**Computed effective electron mass, minimum direct gap, density and formation energy of crystals of three elements**

Here are the effective electron mass, minimum direct gap, density and formation energy for 15 crystals of three elements. All values were calculated with r2SCAN+D3(BJ), using VASP.

| crystal | structure | electron mass (mₑ) | minimum direct gap (eV) | density (g/cm³) | formation energy (eV/atom) |
|---|---|---|---|---|---|
| Sb2TeS2 | I4_1md | 1.324 | 1.69 | 4.5 | -0.108 |
| CaPbF4 | P4/nmm | 0.643 | 4.71 | 5.9 | -3.249 |
| BaPbF4 | P4/nmm | 0.598 | 4.63 | 6.8 | -3.381 |
| Hf3SeS5 | R3 | 0.595 | 1.79 | 6.3 | -1.840 |
| SrSnBr4 | P4/nmm | 0.583 | 3.18 | 4.6 | -1.681 |
| Bi2TeS2 | I4_1md | 0.574 | 1.47 | 6.2 | -0.164 |
| Hf2Se3S | Pm | 0.496 | 1.08 | 7.1 | -1.645 |
| GaTeCl | Pnnm | 0.476 | 2.70 | 4.5 | -0.865 |
| In5BiSe9 | Cm | 0.396 | 1.43 | 6.3 | -0.634 |
| BiClO | P4/nmm | 0.361 | 3.42 | 7.8 | -1.487 |
| HgSnSe2 | R3m | 0.310 | 0.55 | 6.6 | -0.204 |
| Si3PbC4 | Pmm2 | 0.304 | 1.45 | 6.0 | 0.168 |
| Ge2CO2 | I-4m2 | 0.295 | 1.97 | 5.4 | -0.808 |
| Al4SbAs3 | P-43m | 0.203 | 1.07 | 3.9 | -0.473 |
| Bi2TeSe2 | R-3m | 0.152 | 0.99 | 7.6 | -0.347 |

Crystals with a larger minimum direct gap mostly have a lower formation energy. Compare Sb2TeS2 and Hf2Se3S: the minimum direct gap is larger for Sb2TeS2 (1.69 eV, against 1.08 eV), but the formation energy is higher (-0.108 eV/atom, against -1.645 eV/atom). If you separate the 3 crystals that contain lead from the others, the mean formation energy comes to -2.154 eV/atom for them and -0.855 eV/atom for the rest. Si3PbC4 has the highest formation energy in the table, 0.168 eV/atom, and BaPbF4 the lowest, -3.381 eV/atom.